Calculations with rSCAN, run in VASP, gave the volume per atom and density of 11 crystals that contain lanthanum, which are listed in the table. The mean atomic mass in the table was not a result of the calculations but followed from the formula of each crystal.

```json
[
  {"crystal": "La2Bi", "structure": "I4/mmm", "volume per atom (Å³)": 34.422, "mean atomic mass (u)": 162.27, "density (g/cm³)": 7.83},
  {"crystal": "LaPtSn", "structure": "P-62m", "volume per atom (Å³)": 23.860, "mean atomic mass (u)": 150.90, "density (g/cm³)": 10.50},
  {"crystal": "LaI2", "structure": "fluorite", "volume per atom (Å³)": 40.116, "mean atomic mass (u)": 130.90, "density (g/cm³)": 5.42},
  {"crystal": "LaIn6", "structure": "P4/nbm", "volume per atom (Å³)": 27.385, "mean atomic mass (u)": 118.26, "density (g/cm³)": 7.17},
  {"crystal": "La2Be3As4", "structure": "P-6m2", "volume per atom (Å³)": 24.335, "mean atomic mass (u)": 67.17, "density (g/cm³)": 4.58},
  {"crystal": "LaAgO3", "structure": "cubic perovskite", "volume per atom (Å³)": 13.334, "mean atomic mass (u)": 58.96, "density (g/cm³)": 7.34},
  {"crystal": "LaH2", "structure": "fluorite", "volume per atom (Å³)": 15.086, "mean atomic mass (u)": 46.98, "density (g/cm³)": 5.17},
  {"crystal": "La2ScAlO6", "structure": "R-3", "volume per atom (Å³)": 12.019, "mean atomic mass (u)": 44.58, "density (g/cm³)": 6.16},
  {"crystal": "LaAl6", "structure": "P4/nbm", "volume per atom (Å³)": 20.583, "mean atomic mass (u)": 42.97, "density (g/cm³)": 3.47},
  {"crystal": "LaAlO3", "structure": "cubic perovskite", "volume per atom (Å³)": 10.781, "mean atomic mass (u)": 42.78, "density (g/cm³)": 6.59},
  {"crystal": "LaYAl2O6", "structure": "P4/mmm", "volume per atom (Å³)": 10.353, "mean atomic mass (u)": 37.78, "density (g/cm³)": 6.06}
]
```

Across the table, the mean atomic mass was generally higher for crystals whose volume per atom was larger. The tendency did not hold for LaIn6 and LaPtSn. Although the volume per atom of LaIn6 was larger (27.385 Å³, compared with 23.860 Å³), its mean atomic mass came out lower (118.26 u, compared with 150.90 u).

Averaged over the 4 crystals that contain oxygen, the volume per atom was 11.622 Å³. For the other crystals, the mean was 26.541 Å³. LaPtSn and La2Be3As4 had nearly the same volume per atom (23.860 Å³ and 24.335 Å³) but a clearly different mean atomic mass: 150.90 u against 67.17 u. LaI2 gave the largest volume per atom of all the crystals listed (40.116 Å³), and LaYAl2O6 gave the smallest volume per atom (10.353 Å³).